### Crystals of space group Pmm2: band gaps

Calculated band gaps of 9 crystals of space group Pmm2 (r2SCAN, VASP 6.6.1). The mean atomic mass requires no calculation, only the formula.

| crystal | band gap (eV) | mean atomic mass (u) |
|---|---|---|
| Al3InN4 | 2.5 | 31.47 |
| GaAl3As4 | 1.8 | 56.29 |
| GaIn3P4 | 1.2 | 67.26 |
| Ga4SbP3 | 0.8 | 61.70 |
| Ga3BAs4 | 0.8 | 64.96 |
| GaB3As4 | 0.7 | 50.23 |
| Si3Ge | 0.4 | 39.22 |
| Ga4As3N | 0.0 | 64.71 |
| TiAl3 | 0.0 | 32.20 |

The 3 crystals that contain aluminium have a mean band gap of 1.4 eV, the others one of 0.7 eV. The mean atomic mass does not follow the band gap in any clear way here.